**Table of density of states near the Fermi level, outward shift of the neighbours and maximum shift of a host atom for point defects in crystals that contain tungsten**

Listed here are the density of states near the Fermi level, outward shift of the neighbours and maximum shift of a host atom of 10 point defects in crystals that contain tungsten. Each value was computed with r2SCAN in VASP 6.6.1.

```
crystal,crystal structure,defect,DOS within 0.4 eV of the Fermi level (states/eV per atom),mean outward shift of neighbours (Å),max. shift of a host atom (Å)
Nb2W3,I4/mmm,"W vacancy (next to 4 Nb and 4 W), cell of 24 atoms",0.65,-0.05,0.08
W3MoSi8,Cmmm,"W vacancy (site 1 of 2), cell of 23 atoms",0.19,-0.04,0.05
WMoN2,P-6m2,"W-on-Mo antisite, cell of 36 atoms",0.53,-0.03,0.03
Ta2W,P4/mmm,"W vacancy, cell of 23 atoms",0.93,-0.03,0.04
Nb2W2Mo,I4/mmm,"Mo-on-Nb antisite, cell of 25 atoms",0.48,-0.02,0.02
TaW2MoSi8,P2/m,"Si vacancy (next to 1 Mo, 5 Si, 2 Ta and 2 W), cell of 23 atoms",0.33,0.02,0.09
Al5CuW2,P4/mmm,"Al-on-Cu antisite, cell of 32 atoms",0.21,0.02,0.06
WSiC2,P3m1,"W-on-Si antisite (site 1 of 2), cell of 32 atoms",0.31,0.10,0.26
IrWO6,P4/mmm,"O vacancy (next to 2 Ir), cell of 31 atoms",0.42,0.18,0.18
ReW2O9,Cmmm,"O vacancy (site 2 of 4), cell of 23 atoms",0.30,0.18,0.36
```

The maximum shift of a host atom ranges from 0.02 Å for the Mo-on-Nb antisite in Nb2W2Mo to 0.36 Å for the O vacancy in ReW2O9. In general, the larger the outward shift of the neighbours, the larger the maximum shift of a host atom. The Mo-on-Nb antisite in Nb2W2Mo and the W vacancy in Nb2W3 go against this. The outward shift of the neighbours of the Mo-on-Nb antisite in Nb2W2Mo is larger, -0.02 Å against -0.05 Å. Yet its maximum shift of a host atom is smaller, 0.02 Å against 0.08 Å.